## Crystals that contain aluminium: formation energy and minimum direct gap

For 9 crystals that contain aluminium we calculated the formation energy and minimum direct gap with LDA in the unnamed plane-wave code, and the table collects those values. Keep in mind that the mean atomic mass comes from the formula, not from the calculations.

```json
[
  {"crystal": "LiAlO2", "structure": "P6_3/mmc", "mean atomic mass (u)": 16.48, "formation energy (eV/atom)": -2.836, "minimum direct gap (eV)": 4.079},
  {"crystal": "LaZrAlPbO6", "structure": "F-43m", "mean atomic mass (u)": 56.03, "formation energy (eV/atom)": -3.163, "minimum direct gap (eV)": 3.144},
  {"crystal": "LaAlSnPbO6", "structure": "F-43m", "mean atomic mass (u)": 58.78, "formation energy (eV/atom)": -2.626, "minimum direct gap (eV)": 3.405},
  {"crystal": "GaAlAs2", "structure": "P3m1", "mean atomic mass (u)": 61.64, "formation energy (eV/atom)": -0.386, "minimum direct gap (eV)": 0.733},
  {"crystal": "LuYAl2O6", "structure": "I-42m", "mean atomic mass (u)": 41.38, "formation energy (eV/atom)": -3.654, "minimum direct gap (eV)": 3.716},
  {"crystal": "LaYAl2O6", "structure": "P4/mmm", "mean atomic mass (u)": 37.78, "formation energy (eV/atom)": -3.663, "minimum direct gap (eV)": 3.489},
  {"crystal": "Al2AsP", "structure": "R3m", "mean atomic mass (u)": 39.96, "formation energy (eV/atom)": -0.533, "minimum direct gap (eV)": 2.120},
  {"crystal": "ScAlIn2O6", "structure": "Cm", "mean atomic mass (u)": 39.76, "formation energy (eV/atom)": -2.632, "minimum direct gap (eV)": 2.553},
  {"crystal": "Al5As2P3", "structure": "R3m", "mean atomic mass (u)": 37.77, "formation energy (eV/atom)": -0.546, "minimum direct gap (eV)": 2.237}
]
```

A crystal with a higher formation energy here usually has a smaller minimum direct gap, though it isn't a strict rule. Against the trend, LiAlO2 has a higher formation energy than LaYAl2O6, -2.836 eV/atom against -3.663 eV/atom, and a minimum direct gap that is larger, 4.079 eV against 3.489 eV.